Below are the net spin moment per atom outside the frozen 4f shells, volume per atom and formation energy of 12 crystals that contain chromium, obtained from PBE calculations in VASP. The column of mean atomic mass is fixed by the composition and does not depend on the calculations.

| crystal | net moment per atom, without frozen 4f (μB) | volume per atom (Å³) | formation energy (eV/atom) | mean atomic mass (u) |
|---|---|---|---|---|
| PrCr9Cd2 (R-3m) | 0.01 | 14.9 | 0.48 | 69.5 |
| ErCr4Tl8 (I4/mmm) | 0.00 | 24.0 | 0.41 | 154.6 |
| Sm2Cr7C3 (Cmmm) | 0.00 | 12.7 | 0.12 | 58.4 |
| TmCr2B (P6_222) | 0.00 | 14.4 | 0.08 | 70.9 |
| Nd2Cr4Si5 (Ibam) | 0.00 | 15.6 | -0.23 | 57.9 |
| Dy2Mn9Cr3Ge12 (P2) | 0.75 | 14.6 | -0.27 | 71.0 |
| Nd2Cr2RuGe5 (Ibam) | 0.41 | 18.6 | -0.41 | 85.7 |
| Er3Cr3Ge2As (P2_1/m) | 0.00 | 19.2 | -0.51 | 97.5 |
| Ho3CrB7 (Cmcm) | 0.07 | 11.4 | -0.62 | 56.6 |
| Sm2Cr2Al16Pt7 (Immm) | 0.20 | 17.1 | -0.72 | 81.6 |
| Dy3CrPt2Sb3 (I4_1md) | 0.38 | 24.0 | -0.72 | 143.9 |
| NdLu2CrSe6 (P2_1/m) | 0.30 | 24.2 | -1.79 | 102.0 |

The smallest volume per atom, 11.4 Å³, belongs to Ho3CrB7, and the largest, 24.2 Å³, to NdLu2CrSe6. Crystals with a higher mean atomic mass tend to have a larger volume per atom as well. One departure from this trend concerns TmCr2B and Nd2Cr4Si5. Although the mean atomic mass of TmCr2B is higher (70.9 u versus 57.9 u), its volume per atom is smaller (14.4 Å³ versus 15.6 Å³).